Using GPAW, we computed the mean nearest-neighbour distance and band gap of 17 crystals that contain lithium at the PBE+D3(BJ) level. The results are listed in the table.

```
crystal              mean nearest-neighbour distance (Å)  band gap (eV)
Li2Mg2Pb2O5 (P-3m1)                                 2.21            0.2
Li2ReCl6 (R-3)                                      2.40            1.0
Sr2Li2Mg2O5 (P-3m1)                                 2.21            3.3
Li3Cd (Fm-3m)                                       2.79            0.0
Ca2Li2Mg2O5 (P-3m1)                                 2.15            4.1
LiF (rock salt)                                     2.01            9.1
Li2Be2SeC (P4mm)                                    2.09            1.2
LiMo3Se6 (P-3m1)                                    2.56            0.0
Li4Ga4Se5S3 (P3m1)                                  2.44            0.0
LiInSe2 (P3m1)                                      2.51            0.2
LiSbS2 (P4/mmm)                                     2.61            0.0
LiCu2P2 (I4/mmm)                                    2.36            0.0
LiAl (Fd-3m)                                        2.70            0.0
LiAgAu2Br8 (P-1)                                    2.54            0.3
Li2Be2CS (P4mm)                                     2.05            1.5
LiICl2 (R-3m)                                       2.33            1.5
LiGaI4 (P-4m2)                                      2.70            0.0
```

Among the crystals considered, Li3Cd has the largest mean nearest-neighbour distance (2.79 Å), whereas LiF has the smallest mean nearest-neighbour distance (2.01 Å). The mean nearest-neighbour distance and the band gap are inversely correlated: where the mean nearest-neighbour distance is larger, the band gap is usually smaller. This trend is not without exceptions. LiAgAu2Br8 has a larger mean nearest-neighbour distance than LiCu2P2 (2.54 Å against 2.36 Å), yet its band gap is larger (0.3 eV against 0.0 eV).

Band gaps calculated with PBE+D3(BJ) are usually smaller than measured ones.